The following values are calculated, not measured: volume per atom and net spin moment per atom for 11 crystals that contain cobalt, obtained with PBE in VASP 6.6.1.

```
crystal,volume per atom (Å³),net moment per atom (μB)
Al3Co2Sn (Fd-3m),14.99,0.000
Hf6Al16Co7 (Fm-3m),14.84,0.001
Lu3Co3Bi4 (I-43d),22.30,0.205
Y2CoNi5 (R3m),14.36,0.206
Ca2Nb3Co8Ni6 (R-3m),14.20,0.465
HoGa3Cd2Co (P-4m2),19.52,0.526
ZrVCo6 (P6_3/mmc),12.08,0.569
SrCo4C (Pnma),13.07,0.601
ZnCoO2 (P3m1),12.17,0.751
MnCo4Pd2Pt (Pmmm),13.10,1.440
Fe4CoPt3 (I4/mmm),13.37,1.739
```

At the upper end of the volume per atom values is Lu3Co3Bi4 with 22.30 Å³. At the lower end is ZrVCo6 with 12.08 Å³. The volume per atom and the net spin moment per atom broadly move in opposite directions. Crystals with a larger volume per atom mostly have a smaller net spin moment per atom. One departure from the trend: Fe4CoPt3 has a larger volume per atom than ZrVCo6 (13.37 Å³ versus 12.08 Å³), while its net spin moment per atom is larger (1.739 μB versus 0.569 μB). With volumes per atom of 13.07 Å³ and 13.10 Å³, SrCo4C and MnCo4Pd2Pt hardly differ in this respect, whereas their net spin moments per atom of 0.601 μB and 1.440 μB do.

The densities from PBE are usually slightly too low, since its volumes are slightly larger than measured.